We calculated the minimum optical phonon frequency, Young's modulus, bulk modulus and Debye temperature of 15 crystals of three elements with r2SCAN in the unnamed code. The results are collected in the table.

| crystal | structure | min. optical phonon at Γ (cm⁻¹) | Young's modulus (GPa) | bulk modulus (GPa) | elastic Debye temperature (K) |
|---|---|---|---|---|---|
| TiGeO3 | cubic perovskite | -255.76 | 237.8 | 198.4 | 638 |
| HfVN2 | Pmmn | 138.35 | 400.4 | 291.8 | 591 |
| NbCo6W | P-6m2 | 121.33 | 371.8 | 285.5 | 524 |
| AlNiCu | P3m1 | 109.38 | 158.9 | 152.4 | 431 |
| BeSeO4 | I-4 | 178.21 | 67.7 | 33.5 | 417 |
| ZrHfO4 | I-4m2 | 131.14 | 126.7 | 190.7 | 368 |
| Nb5WMo4 | P4/mmm | 45.67 | 211.6 | 228.5 | 362 |
| TaIrO4 | Cmmm | -34.28 | 166.7 | 272.6 | 354 |
| CuIrW2 | Pmm2 | 81.28 | 292.9 | 302.6 | 339 |
| Ga2SbAs | P-4m2 | 67.29 | 98.1 | 61.4 | 302 |
| Ir4SiGe3 | R3 | 88.54 | 179.5 | 230.6 | 291 |
| GaInAs2 | R3m | 51.67 | 89.4 | 62.5 | 287 |
| ScAuSn | half-Heusler | 150.36 | 130.5 | 100.5 | 281 |
| TaAlPt2 | P4/mmm | 84.50 | 171.4 | 232.8 | 265 |
| Hg5Se2S3 | I-4m2 | 11.64 | 38.5 | 55.0 | 151 |

- HfVN2 shows the highest Young's modulus in the table, 400.4 GPa, while Hg5Se2S3 shows the lowest, 38.5 GPa.
- The Young's modulus and the bulk modulus tend to rise together: a higher Young's modulus usually comes with a higher bulk modulus.
- TiGeO3 does not follow this tendency: its Young's modulus is higher than that of TaIrO4 (237.8 GPa compared with 166.7 GPa), yet its bulk modulus is lower (198.4 GPa compared with 272.6 GPa).
- The 3 crystals that contain tungsten have a mean Young's modulus of 292.1 GPa. For the others, the mean is 155.5 GPa.

Imaginary phonon frequencies are reported here with a negative sign. Wherever one appears, the structure is unstable in this form.